We report the refractive index at 193 nm, extinction coefficient at 193 nm and reflectance at 589 nm of 7 crystals that contain aluminium. The values were obtained from PBEsol calculations in Elk. The geometries come from an earlier relaxation with r2SCAN. Unlike the other columns, the mean atomic mass was not calculated but taken from the formula.

```
crystal    structure  refractive index at 193 nm  mean atomic mass (u)  extinction coefficient at 193 nm  reflectance at 589 nm (%)
Lu2YAlN       P4/mmm                         1.2                 95.97                               1.6                       57.3
Al2Mo3        P4/mbm                         1.7                 68.36                               1.6                       49.9
Y3AlN          Pm-3m                         1.4                 61.54                               1.6                       57.7
Ta3NbAl12      Im-3m                         1.3                 59.97                               3.0                       53.3
La2AlInO6        R-3                         2.6                 51.56                               1.0                       15.5
La2ScAlO6        R-3                         2.6                 44.58                               1.1                       16.1
Ti3NbAl12      Im-3m                         0.9                 35.02                               3.2                       49.1
```

Crystals with a higher extinction coefficient at 193 nm tend to have a lower refractive index at 193 nm. The tendency does not hold for Ta3NbAl12 and Lu2YAlN. Although Ta3NbAl12 has a higher extinction coefficient at 193 nm, 3.0 compared with 1.6, its refractive index at 193 nm of 1.3 is higher than the 1.2 of Lu2YAlN. Ti3NbAl12 shows the highest extinction coefficient at 193 nm, 3.2. At the other end, La2AlInO6 has the lowest extinction coefficient at 193 nm, 1.0.